For 12 crystals of space group I-4, band gaps were calculated with PBEsol+D3(BJ) in GPAW 26.7.0, and the table gives the results. Relaxation of the structures was done earlier, with PBEsol. Mean atomic masses come from the formulas, not from the calculations. These calculations do not show whether all of these crystals can be made, and some exist only on paper.

| crystal | mean atomic mass (u) | band gap (eV) |
|---|---|---|
| ZnCu2GeSe4 | 73 | 0.000 |
| GaAgHg2Te4 | 136 | 0.000 |
| In2HgSe4 | 107 | 0.530 |
| LiGaHg2Te4 | 124 | 0.548 |
| MgAg2SiTe4 | 97 | 0.795 |
| In2CdSe4 | 94 | 0.848 |
| AlInHgSe4 | 94 | 0.921 |
| Mg2SiSnAs4 | 62 | 0.995 |
| MgZnSi2As4 | 56 | 1.084 |
| Ga2HgS4 | 67 | 1.650 |
| AlBiO4 | 50 | 1.729 |
| Ga2CdS4 | 54 | 2.197 |

For the 3 crystals that contain tellurium, the band gap averages 0.448 eV. The remaining crystals average 1.106 eV. As a rule, though not in every case, the crystals with a larger band gap have a lower mean atomic mass. The tendency fails for MgAg2SiTe4 and ZnCu2GeSe4: band gap 0.795 eV against 0.000 eV, mean atomic mass 97 u against 73 u. The crystal with the larger band gap, MgAg2SiTe4, has the higher mean atomic mass.